This memo reports the shear modulus and density of 11 crystals of space group Pm. All values were calculated with PBEsol using the unnamed plane-wave code.

| crystal | shear modulus (GPa) | density (g/cm³) |
|---|---|---|
| CuAg2Sn | 29.2 | 9.83 |
| Zn2CdHgSe4 | 19.9 | 6.23 |
| Ge2TeSe | 30.2 | 6.01 |
| YSc4InN6 | 135.5 | 5.43 |
| GaIn3As2P2 | 31.0 | 5.14 |
| Ga3InAs2P2 | 41.1 | 4.92 |
| Al2In2As3P | 34.0 | 4.55 |
| Si5Ge3SnC3 | 61.0 | 4.38 |
| ScAl2GaN4 | 80.6 | 4.03 |
| Al3GaP4 | 45.8 | 2.80 |
| Si7C | 64.8 | 2.52 |

At 9.83 g/cm³, the density of CuAg2Sn is the highest in this set. That of Si7C, at 2.52 g/cm³, is the lowest. A tendency is apparent: where the density is higher, the shear modulus is usually lower. The tendency is not followed by YSc4InN6 and Al3GaP4. Here YSc4InN6 has the higher density, 5.43 g/cm³ compared with 2.80 g/cm³, while its shear modulus of 135.5 GPa is higher than the value of 45.8 GPa for Al3GaP4. Separating the 3 crystals that contain aluminium from the rest gives mean densities of 3.79 g/cm³ and 5.56 g/cm³, respectively.